# Lattice parameter c and effective hole mass for a set of crystals of space group P3

Here we give the lattice parameter c and effective hole mass of 13 crystals of space group P3. The values come from PBE calculations in CP2K 2026.2. The mean atomic mass comes from the formula alone, not from the calculations.

| crystal | mean atomic mass (u) | c (Å) | hole mass (mₑ) |
|---|---|---|---|
| TiSi2CO8 | 20 | 8.5787 | 1.897 |
| Si2GeCO8 | 22 | 8.4498 | 1.937 |
| Si3GeO8 | 24 | 8.7867 | 1.847 |
| Si2SnCO8 | 26 | 8.6663 | 2.293 |
| ZrSi2GeO8 | 29 | 9.3676 | 2.536 |
| TiSi2SnO8 | 29 | 9.5063 | 1.519 |
| SiGe3O8 | 31 | 9.1320 | 2.235 |
| SiGe2SnO8 | 35 | 9.4401 | 2.482 |
| HfSi2GeO8 | 36 | 9.3081 | 2.381 |
| Si2GePbO8 | 39 | 9.3902 | 2.744 |
| HfSiGe2O8 | 40 | 9.5301 | 2.762 |
| Zn6Te4SeS | 84 | 6.9655 | 0.224 |
| Cd6Te4SeS | 108 | 7.4834 | 0.140 |

The effective hole mass ranges from 0.140 mₑ for Cd6Te4SeS to 2.762 mₑ for HfSiGe2O8. As a rule, the effective hole mass is larger where the lattice parameter c is larger. The rule does not always hold. Compare TiSi2SnO8 and Si2SnCO8: lattice parameter c 9.5063 Å and 8.6663 Å, effective hole mass 1.519 mₑ and 2.293 mₑ. Here the crystal with the larger lattice parameter c has the smaller effective hole mass, against the trend. Group the crystals that contain germanium. There are 8 of them, with a mean effective hole mass of 2.365 mₑ. The others average 1.215 mₑ.